### Volume per atom and band gap in a set of crystals that contain oxygen

The following table contains calculated values: the volume per atom and band gap of 12 crystals that contain oxygen, obtained with revPBE+D3(BJ) in Quantum ESPRESSO. The mean atomic mass follows from the formula and is therefore not a calculated result.

\begin{tabular}{lrrrr}
\hline
crystal & structure & mean atomic mass (u) & volume per atom (Å³) & band gap (eV) \\
\hline
Ca2SO & P4/mmm & 32.05 & 18.40 & 2.32 \\
SiO2 & P3\_121 & 20.03 & 12.27 & 6.17 \\
SiO2 & I4\_1/amd & 20.03 & 8.53 & 6.37 \\
GeO2 & rutile & 34.88 & 9.56 & 1.55 \\
TlAuO2 & R-3m & 108.34 & 14.58 & 0.00 \\
NaTlO2 & R-3m & 64.84 & 13.61 & 0.77 \\
MgGeO3 & P4mm & 28.99 & 11.34 & 1.47 \\
LaTlO3 & cubic perovskite & 78.26 & 15.74 & 0.00 \\
LaAlO3 & cubic perovskite & 42.78 & 10.82 & 3.60 \\
LiAgO & half-Heusler & 43.60 & 12.47 & 0.00 \\
InAgO2 & R-3m & 63.67 & 14.87 & 0.36 \\
KBiO2 & P4mm & 70.02 & 17.26 & 0.74 \\
\hline
\end{tabular}

In general, a larger band gap goes together with a lower mean atomic mass. Not every pair follows this pattern. For LaAlO3 the band gap is 3.60 eV and for MgGeO3 it is 1.47 eV, so LaAlO3 has the larger band gap, yet the mean atomic mass of LaAlO3, 42.78 u, is higher than the 28.99 u of MgGeO3.